## Results for crystals that contain selenium: transverse speed of sound and mean nearest-neighbour distance

Calculations with PET-OMat-S+D3(BJ) in UPET 0.3.1 provided the transverse speed of sound and mean nearest-neighbour distance of 12 crystals that contain selenium, which are listed in the table below. The calculations say nothing about whether these crystals can all be made. Some of them exist only on paper.

| crystal | structure | transverse speed of sound (km/s) | mean nearest-neighbour distance (Å) |
|---|---|---|---|
| Mg8Te7Se | Pmm2 | 1.7 | 2.724 |
| Cd4TeSe2S | P-42m | 1.6 | 2.621 |
| CdHg3Te3Se | Cm | 1.2 | 2.758 |
| Cd4TeSe2S | Pm | 1.6 | 2.619 |
| Mg2Hg2SeS3 | Fmm2 | 1.7 | 2.485 |
| Hg4Te3Se | P-43m | 1.3 | 2.756 |
| Zn4Te3Se | P-43m | 1.9 | 2.544 |
| Cd4Te2SeS | P-42m | 1.5 | 2.647 |
| Na2CdSe2 | Ibam | 1.7 | 2.747 |
| K2Na2H4SeS3 | Cm | 1.7 | 1.864 |
| Mg3Zn3Te2Se4 | Cm | 2.0 | 2.519 |
| Zn2TeSe | P3m1 | 2.0 | 2.502 |

In general, a higher transverse speed of sound goes with a smaller mean nearest-neighbour distance, although the trend is not strict. The trend does not hold for Mg8Te7Se and Cd4TeSe2S (Pm). Although the transverse speed of sound of Mg8Te7Se is higher, at 1.7 km/s compared with 1.6 km/s, its mean nearest-neighbour distance is larger: 2.724 Å against 2.619 Å. The mean nearest-neighbour distance ranges from 1.864 Å for K2Na2H4SeS3 to 2.758 Å for CdHg3Te3Se.